Here we collect 12 crystals that contain oxygen together with their Poisson's ratio and Young's modulus. Every value was calculated with MACE-MPA-0, using MACE.

```
crystal     structure  Poisson's ratio  Young's modulus (GPa)
BaGeO3         P6_3mc            0.273                  67.95
Lu2Sn2O7        Fd-3m            0.279                 273.40
BaSr2Ti3O9       P3m1            0.291                 151.81
NaLiBi2O6        Cmmm            0.304                 117.45
AlIn3O6           R32            0.311                 192.58
BaCaHf2O6        P4mm            0.330                 145.10
MgHfAl2O6       P-3m1            0.338                 166.00
GaBiO3           C2/m            0.358                  85.23
CdCuO2         P4/mmm            0.375                 107.81
CuAgBi2O4       P-6m2            0.393                  51.84
LaIn2BO6          R32            0.413                  50.64
NaCu3SO           R3m            0.448                  14.17
```

- The Young's modulus is highest for Lu2Sn2O7, at 273.40 GPa, and lowest for NaCu3SO, at 14.17 GPa.
- Crystals with a higher Poisson's ratio mostly have a lower Young's modulus.
- MgHfAl2O6 and BaGeO3 go against the tendency. Although the Poisson's ratio of MgHfAl2O6 is higher (0.338 versus 0.273), its Young's modulus is higher than that of BaGeO3 (166.00 GPa versus 67.95 GPa).
- Splitting the table in two, we find a mean Young's modulus of 57.94 GPa for the 3 crystals that contain copper and of 138.91 GPa for the rest.